Mean nearest-neighbour distance and density for crystals of three elements

The table below lists 12 crystals of three elements with their mean nearest-neighbour distance and density. All values were calculated with SevenNet-0 in SevenNet 0.13.0.

```
crystal	structure	mean nearest-neighbour distance (Å)	density (g/cm³)
TiSnO4	P312	1.847	2.48
ScGaN2	P3m1	2.004	4.47
GaAlN2	P3m1	1.924	4.64
HfSi4Ge5	I-4m2	2.436	4.73
SiSnC2	P-4m2	2.007	5.37
TiNbB4	Immm	1.988	5.64
TiMoC2	P-6m2	2.087	5.72
ZrNF	P4_2/mmc	2.259	5.81
AlCo2Ni	I4/mmm	2.513	7.44
MnFe3Ni4	I4/mmm	2.523	8.29
GaInBi2	P4/mmm	3.272	8.80
InAu4Sb	F-43m	2.987	13.29
```

On the whole, a higher density goes with a larger mean nearest-neighbour distance in this table. Expect some exceptions. An example that breaks the pattern: TiNbB4 (density 5.64 g/cm³, mean nearest-neighbour distance 1.988 Å) and HfSi4Ge5 (density 4.73 g/cm³, mean nearest-neighbour distance 2.436 Å). Although the density of TiNbB4 is higher, its mean nearest-neighbour distance is smaller. InAu4Sb comes out on top in density, at 13.29 g/cm³, while TiSnO4 sits at the bottom with 2.48 g/cm³.